Table of change in volume per atom, substitution energy and distance to the site's neighbours for vanadium-doped crystals that contain tellurium

The table below lists 8 vanadium-doped crystals that contain tellurium. For each crystal it gives the change in volume per atom, substitution energy and distance to the site's neighbours. All values were calculated with r2SCAN+rVV10 in the unnamed code.

| crystal | crystal structure | defect | change in volume (%) | substitution energy (eV) | mean distance to neighbours (Å) |
|---|---|---|---|---|---|
| PbTe | rock salt | V-doped, cell of 32 atoms | -1.77 | 0.593 | 3.0012 |
| MoTe2 | P6_3/mmc | V-doped, cell of 24 atoms | -0.15 | 0.024 | 2.6823 |
| Cd2TeSe | P-4m2 | V-doped, cell of 32 atoms | -0.94 | 0.529 | 2.6328 |
| ZnCu2SiTe4 | I-42m | V-doped, cell of 32 atoms | 0.48 | -0.268 | 2.6085 |
| WMo3Te6Se2 | P3m1 | V-doped, cell of 36 atoms | -0.53 | -0.202 | 2.5886 |
| ZnAg2GeTe4 | I-4 | V-doped, cell of 32 atoms | -0.33 | -0.182 | 2.5824 |
| WMo2Te4Se2 | P-6m2 | V-doped, cell of 36 atoms | -0.29 | -0.651 | 2.5246 |
| W2TeSe3 | Imm2 | V-doped, cell of 24 atoms | -0.72 | -0.482 | 2.4966 |

Now compare the substitution energy with the distance to the site's neighbours. Crystals with a higher substitution energy mostly have a larger distance to the site's neighbours as well. This is a tendency, not a strict rule. Not every crystal follows this trend. Compare V-doped ZnAg2GeTe4 with V-doped ZnCu2SiTe4. V-doped ZnAg2GeTe4 has the higher substitution energy of the two, -0.182 eV against -0.268 eV. Yet its distance to the site's neighbours is smaller, 2.5824 Å against 2.6085 Å. Let us start with the substitution energy. V-doped PbTe has the highest substitution energy in the table, at 0.593 eV. V-doped WMo2Te4Se2 has the lowest, at -0.651 eV. We treat only neutral defects. The defect energies are given for exchange of atoms with the pure elements.